## Crystals of two elements: minimum direct gaps

In the following table I have gathered the minimum direct gaps of 6 crystals of two elements, which were obtained from BLYP calculations carried out in Quantum ESPRESSO. For the structures, I used geometries that had been relaxed earlier with PBEsol. The mean atomic mass in the table is not a result of the calculations, since it follows directly from the chemical formula.

<table>
<tr><th>crystal</th><th>mean atomic mass (u)</th><th>minimum direct gap (eV)</th></tr>
<tr><td>ZnTe (wurtzite)</td><td>96.5</td><td>1.2</td></tr>
<tr><td>TiO2 (I4_1/amd)</td><td>26.6</td><td>2.6</td></tr>
<tr><td>ZnS (P6_3mc)</td><td>48.7</td><td>2.2</td></tr>
<tr><td>Ta3N5 (Cmcm)</td><td>76.6</td><td>1.5</td></tr>
<tr><td>BaTe (rock salt)</td><td>132.5</td><td>2.0</td></tr>
<tr><td>La2O3 (P-3m1)</td><td>65.2</td><td>4.1</td></tr>
</table>

At 4.1 eV, the minimum direct gap of La2O3 is the largest in the table, whereas ZnTe has the smallest minimum direct gap, with 1.2 eV. The mean atomic mass and the minimum direct gap appear to be inversely linked, since a higher mean atomic mass generally comes with a smaller minimum direct gap in this set. BaTe does not follow this trend, however: its mean atomic mass is higher than that of ZnTe (132.5 u against 96.5 u), yet its minimum direct gap, 2.0 eV, is larger than the 1.2 eV of ZnTe.